We calculated the formation energy, effective hole mass and mean nearest-neighbour distance of 13 crystals that contain scandium with PBE, using VASP. The results are shown in the table below. The column with the mean atomic mass is different from the others, because it depends only on the formula and not on any calculation.

| crystal | structure | formation energy (eV/atom) | hole mass (mₑ) | mean nearest-neighbour distance (Å) | mean atomic mass (u) |
|---|---|---|---|---|---|
| Sc2GaIn2Sb5 | Imm2 | -0.213 | 0.4 | 2.8060 | 100 |
| RbScCdN2 | P-4m2 | -0.343 | 1.6 | 2.4173 | 54 |
| Sc2Sb2Te5Se | Pm | -0.727 | 0.5 | 2.8834 | 105 |
| Sc3BiTe4Se2 | Pm | -1.050 | 0.4 | 2.7995 | 101 |
| Sc3AlInN5 | Cm | -1.242 | 0.6 | 2.1813 | 35 |
| Sc5In2N7 | R-3m | -1.265 | 0.4 | 2.2786 | 39 |
| Y4Sc2AlInN8 | P1 | -1.348 | 0.7 | 2.1832 | 44 |
| ScAl3N4 | Cm | -1.396 | 3.0 | 1.9235 | 23 |
| ScAl2N3 | Cc | -1.456 | 0.8 | 1.9293 | 23 |
| ScNbO4 | Pc | -2.988 | 2.3 | 1.9961 | 34 |
| ScAlO3 | R-3 | -3.222 | 2.1 | 1.9282 | 24 |
| GdScO3 | P3m1 | -3.401 | 1.0 | 2.1788 | 50 |
| YScO3 | Pnma | -3.556 | 1.0 | 2.1316 | 36 |

Comparing any two crystals in the table, the one with the larger mean nearest-neighbour distance will usually have the smaller effective hole mass. This is a general pattern rather than a rule without exceptions. One exception is given by RbScCdN2 and Sc3AlInN5, with values of mean nearest-neighbour distance of 2.4173 Å and 2.1813 Å and values of effective hole mass of 1.6 mₑ and 0.6 mₑ. Here the crystal with the larger mean nearest-neighbour distance, RbScCdN2, has the larger effective hole mass. We can split the table into two groups. The 4 crystals that contain indium have an average effective hole mass of 0.5 mₑ, and the other crystals average 1.4 mₑ. Looking only at the mean nearest-neighbour distance, we could hardly tell ScAl2N3 (1.9293 Å) from ScAlO3 (1.9282 Å). Their effective hole mass, however, is clearly different, with 0.8 mₑ for ScAl2N3 and 2.1 mₑ for ScAlO3.